## Elastic constant C33, density and elastic constant C44 in a set of crystals that contain niobium

We used CP2K with PBE to calculate the elastic constant C33, density and elastic constant C44 of 6 crystals that contain niobium. The table shows what came out.

```json
[
  {"crystal": "HfNbCN (P4/mmm)", "C33 (GPa)": 556.0, "density (g/cm³)": 10.8, "C44 (GPa)": 144},
  {"crystal": "Nb3V3As2 (R32)", "C33 (GPa)": 291.1, "density (g/cm³)": 7.9, "C44 (GPa)": 99},
  {"crystal": "YNbGe2O8 (I-4)", "C33 (GPa)": 232.4, "density (g/cm³)": 5.7, "C44 (GPa)": 47},
  {"crystal": "Sr2NbSbO6 (P4/mmm)", "C33 (GPa)": 216.7, "density (g/cm³)": 5.4, "C44 (GPa)": 20},
  {"crystal": "NbTeF2 (P4/mmm)", "C33 (GPa)": 235.6, "density (g/cm³)": 4.6, "C44 (GPa)": 23},
  {"crystal": "NbSeF2 (P4/mmm)", "C33 (GPa)": 281.6, "density (g/cm³)": 4.1, "C44 (GPa)": 25}
]
```

Most of the time, the crystals whose density is higher are also the ones whose elastic constant C44 is higher. Sr2NbSbO6 and NbSeF2 depart from this pattern. The density is higher for Sr2NbSbO6 (5.4 g/cm³) than for NbSeF2 (4.1 g/cm³), yet the elastic constant C44 of Sr2NbSbO6, at 20 GPa, is lower than the 25 GPa found for NbSeF2. Of all the crystals in the table, HfNbCN has the highest density (10.8 g/cm³) and NbSeF2 the lowest (4.1 g/cm³). Volumes from PBE tend to be a bit larger than measured ones, which makes the densities a bit too low. These results do not tell us if all the crystals can be made in practice. Some of them have only been described on paper.